### Calculated change in volume per atom and distance to the site's neighbours for point defects in crystals that contain sodium

The change in volume per atom and distance to the site's neighbours below were calculated for 14 point defects in crystals that contain sodium with r2SCAN, using the unnamed code.

```
crystal,crystal structure,defect,change in volume (%),mean distance to neighbours (Å)
Na4Li2MnCl8,I4/mmm,"Se-doped, cell of 30 atoms",2.0,2.793
Na2Cu4S3,C2/m,8.33% As,1.4,2.339
KNaMg2F6,P4/mmm,"Cs-doped, cell of 40 atoms",2.3,2.914
Na3InP2O8,C2/m,"Ge-doped, cell of 56 atoms",1.5,1.746
Na2In3AgS6,C2/m,"Sb-doped, cell of 36 atoms",2.5,2.902
NaCu2,cubic Laves,"Pb-doped, cell of 24 atoms",0.4,2.995
NaScBi2Sb2,Amm2,25% Pb,0.4,3.311
NaLuS2,R-3m,"Cd-doped, cell of 28 atoms",-0.3,2.848
NaCdSb,Pnma,"Cu-doped, cell of 24 atoms",-3.0,2.735
Ba2NaTa3O9,P-3m1,"N-doped, cell of 30 atoms",0.3,1.944
NaLiTaNbO6,R3,"Ni-doped, cell of 40 atoms",0.0,2.137
NaCrSe2,R-3m,25% Mg,1.7,2.672
NaZnAs,P4/nmm,"Ga-doped, cell of 24 atoms",2.0,2.586
Na7Al3O8,P-1,"Si-doped, cell of 36 atoms",1.4,1.651
```

No clear trend connects distance to the site's neighbours with change in volume per atom in this table.